**Table of lattice parameter a and density of states near the Fermi level for crystals of space group R3m**

The table lists the lattice parameter a and density of states near the Fermi level of 9 crystals of space group R3m, calculated with rVV10 in the unnamed code. The mean atomic mass is not a calculated result but follows from the formula.

| crystal | mean atomic mass (u) | a (Å) | DOS within 0.2 eV of the Fermi level (states/eV per atom) |
|---|---|---|---|
| TiS2 | 37.33 | 3.37 | 0.74 |
| TiSe2 | 68.60 | 3.53 | 0.72 |
| GeSn5C4 | 71.42 | 3.72 | 0.25 |
| NbTeS | 84.19 | 3.56 | 1.07 |
| Ga2TeSe2 | 85.00 | 3.86 | 0.34 |
| TaSeS | 97.33 | 3.43 | 0.82 |
| TiTe2 | 101.02 | 3.81 | 0.74 |
| Ga2GeTe4 | 103.21 | 4.15 | 0.31 |
| CdSnTeSe | 109.42 | 4.35 | 0.15 |

Crystals with a higher density of states near the Fermi level mostly have a smaller lattice parameter a. Against this tendency, NbTeS has a higher density of states near the Fermi level than TiS2 (1.07 states/eV per atom against 0.74 states/eV per atom) and yet a larger lattice parameter a (3.56 Å against 3.37 Å).

One more counterexample is given by Ga2TeSe2 and GeSn5C4. The density of states near the Fermi level of Ga2TeSe2, 0.34 states/eV per atom, is higher than the 0.25 states/eV per atom of GeSn5C4, yet the lattice parameter a of Ga2TeSe2, 3.86 Å, is larger than the 3.72 Å of GeSn5C4. In the series TiS2 0.74 states/eV per atom, TiSe2 0.72 states/eV per atom, TiTe2 0.74 states/eV per atom, one element moves down its group, but the density of states near the Fermi level does not change in one direction throughout.